For 11 crystals of space group R-3m, we calculated the densities of states near the Fermi level with PBEsol+SOC, using VASP. The results are collected in the table. For the structure relaxation, r2SCAN was used, which is not the method behind the values shown here. You do not need a calculation for the mean atomic mass: it is determined by the formula alone.

| crystal | DOS within 0.2 eV of the Fermi level (states/eV per atom) | mean atomic mass (u) |
|---|---|---|
| CoNiS2 | 0.8 | 45.4 |
| MgSn2Bi2 | 0.4 | 135.9 |
| CoNiO2 | 0.6 | 37.4 |
| Bi | 0.1 | 209.0 |
| Ta3C2 | 0.3 | 113.4 |
| SiSn | 0.2 | 73.4 |
| Zr3C2 | 0.4 | 59.5 |
| MgSn2Sb2 | 0.3 | 101.0 |
| MgSn2As2 | 0.3 | 82.3 |
| Si3Sn | 0.5 | 50.7 |
| InAg | 0.4 | 111.3 |

In most cases, the crystals whose density of states near the Fermi level is higher are those whose mean atomic mass is lower. MgSn2Bi2 and SiSn go against this tendency. The density of states near the Fermi level is 0.4 states/eV per atom for MgSn2Bi2 and 0.2 states/eV per atom for SiSn, so it is higher for MgSn2Bi2, but the mean atomic mass of MgSn2Bi2 is higher: 135.9 u compared with 73.4 u. With 0.8 states/eV per atom, the density of states near the Fermi level of CoNiS2 is the highest in this table. The density of states near the Fermi level of Bi, 0.1 states/eV per atom, is the lowest.